## Table of maximum shift of a host atom and maximum gap near the Fermi level for point defects in crystals that contain carbon

Below are maximum shift of a host atom and maximum gap near the Fermi level of 6 point defects in crystals that contain carbon, all computed with LDA using GPAW 26.7.0.

```
crystal,crystal structure,defect,max. shift of a host atom (Å),max. gap near the Fermi level (eV)
TiC,zinc blende,"H interstitial, cell of 33 atoms",0.130,0.27
SiC,zinc blende,"Si vacancy, cell of 53 atoms",0.174,0.51
Si5SnC6,P3m1,"H interstitial, cell of 49 atoms",0.262,0.74
C,I4/mmm,"C interstitial, cell of 33 atoms",0.628,0.46
NaAlH2CO5,Imma,"F interstitial, cell of 41 atoms",0.642,5.23
GeC7,P-43m,"C vacancy (next to 3 C and 1 Ge), cell of 31 atoms",0.794,1.28
```

The largest maximum gap near the Fermi level belongs to the F interstitial in NaAlH2CO5 (5.23 eV), the smallest to the H interstitial in TiC (0.27 eV). Where the maximum shift of a host atom is larger, the maximum gap near the Fermi level is usually larger too. One case against the tendency is the C interstitial in C versus the Si vacancy in SiC: maximum shift of a host atom 0.628 Å against 0.174 Å, but maximum gap near the Fermi level 0.46 eV against 0.51 eV, so the maximum gap near the Fermi level of the C interstitial in C is smaller.